## Data set: density and lattice parameter a of crystals of space group Pmm2 that contain nitrogen

This data set contains 15 crystals of space group Pmm2 that contain nitrogen. For each, GPAW with PBEsol provides the calculated density and lattice parameter a.

```
crystal    density (g/cm³)  a (Å)
B4AsN3                 4.4  2.746
Ti2TaNbN4              8.9  2.935
GaInSbN                6.4  3.269
Al4As3N                3.8  3.772
Ti2CN                  5.3  3.008
Ta3CN2                14.1  2.914
Hf2TaNbN4             13.1  3.032
Ta5WN6                15.4  2.919
AlBAsN                 4.3  2.714
InFePN                 5.9  3.399
Nb3MoN4                8.7  2.937
AlBPN                  3.1  2.748
TiMoN2                 7.4  2.751
AlBSbN                 5.0  2.762
TaNb5N6                9.5  2.932
```

Knowing the lattice parameter a of a crystal here tells little about its density. The mean lattice parameter a is 2.743 Å among the 4 crystals that contain boron and 3.079 Å among the others.